We calculated volume per atom, formation energy and density for 7 crystals of space group Ama2 with SevenNet-0, using SevenNet, and put the results in the table below. Just to be clear, the mean atomic mass comes from the formula, not from the calculations. These calculations don't show which of the crystals can be made. A few of them are known only on paper.

```
crystal     volume per atom (Å³)  formation energy (eV/atom)  mean atomic mass (u)  density (g/cm³)
Nb2VNi                      15.4                     -0.0383                    74            7.986
Zn2SnPbAs4                  27.3                     -0.1032                    95            5.755
Ni2CuSn                     13.3                     -0.1467                    75            9.352
Zn2GeSnAs4                  25.0                     -0.1622                    78            5.156
NbV2Pt                      15.2                     -0.3466                    97           10.641
AlGaIn2N4                   13.5                     -0.4088                    48            5.871
LiHS                        16.2                     -0.7911                    13            1.370
```

- NbV2Pt has the highest density here, 10.641 g/cm³. At the other end is LiHS, with 1.370 g/cm³.
- Crystals with a larger volume per atom mostly have a lower density.
- Zn2SnPbAs4 and LiHS don't follow the trend. The volume per atom of Zn2SnPbAs4 is 27.3 Å³, that of LiHS 16.2 Å³, yet Zn2SnPbAs4 has the higher density: 5.755 g/cm³ against 1.370 g/cm³.
- Compare the mean atomic masses: 95 u for Zn2SnPbAs4 and 13 u for LiHS. That difference is the whole story of why Zn2SnPbAs4 is denser, even with its larger volume per atom.